### Distance to the site's neighbours, change in volume per atom and substitution energy across point defects in crystals that contain iron

For 12 point defects in crystals that contain iron I calculated the distance to the site's neighbours, change in volume per atom and substitution energy with SevenNet-l3i5, using SevenNet, and collected the results below.

| crystal | crystal structure | defect | mean distance to neighbours (Å) | change in volume (%) | substitution energy (eV) |
|---|---|---|---|---|---|
| CaFe2As2 | I4/mmm | P-doped, cell of 25 atoms | 2.202 | −1.25 | −0.86 |
| VFeB2 | Amm2 | Cu-doped, cell of 28 atoms | 2.244 | 0.85 | 1.43 |
| AlFeCo2 | Heusler | Ge-doped, cell of 32 atoms | 2.481 | 0.20 | 0.75 |
| FeNi | P4/mmm | Co-doped, cell of 32 atoms | 2.497 | −0.13 | 0.15 |
| MnAlFe2 | Heusler | Cu-doped, cell of 32 atoms | 2.515 | 0.80 | 1.04 |
| Fe2CoNi5 | Pmmm | Al-doped, cell of 32 atoms | 2.522 | 0.25 | −1.43 |
| FeCoNi | I4mm | Al-doped, cell of 27 atoms | 2.530 | 0.23 | −1.01 |
| Fe | bcc | Pt-doped, cell of 32 atoms | 2.564 | 3.70 | −1.42 |
| FeCo | CsCl type | Bi-doped, cell of 32 atoms | 2.614 | 3.65 | 0.87 |
| Fe3NiPdPt | Amm2 | Ru-doped, cell of 36 atoms | 2.653 | 0.00 | 1.52 |
| FeCoPt2 | P4/mmm | Cu-doped, cell of 32 atoms | 2.708 | −0.98 | 0.14 |
| ScFe2 | cubic Laves | Mg-doped, cell of 24 atoms | 2.914 | −0.68 | 0.75 |

The highest substitution energy belongs to Ru-doped Fe3NiPdPt (1.52 eV), the lowest to Al-doped Fe2CoNi5 (−1.43 eV). I don't see any clear relation between substitution energy and change in volume per atom in this table. Defect energies are given for neutral defects, with atoms exchanged with the pure elements.